Below are lattice parameter a, density and band gap for 10 crystals with the zinc-blende structure. These are calculated values, obtained with optB88-vdW in SIESTA.

```
crystal  a (Å)  density (g/cm³)  band gap (eV)
InN       5.07            6.548          0.000
InSb      6.65            5.332          0.000
GaSb      6.25            5.208          0.000
InAs      6.20            5.257          0.000
SiSn      6.11            4.267          0.155
AlSb      6.26            4.029          1.276
BP        4.60            2.855          1.466
BAs       4.86            4.950          1.537
SrO       5.60            3.926          2.530
BN        3.64            3.413          4.729
```

InN has the highest density in the table, at 6.548 g/cm³. BP has the lowest, at 2.855 g/cm³. A larger band gap tends to go with a lower density. This is a tendency, not a strict rule. An exception: BAs has a larger band gap than AlSb (1.537 eV against 1.276 eV), yet its density of 4.950 g/cm³ is higher than the 4.029 g/cm³ of AlSb. Averaged over the 3 crystals that contain indium, the density is 5.712 g/cm³. Over the remaining crystals it is 4.093 g/cm³. Down the group, with only one element changed, the density rises steadily: AlSb 4.029 g/cm³, GaSb 5.208 g/cm³, InSb 5.332 g/cm³.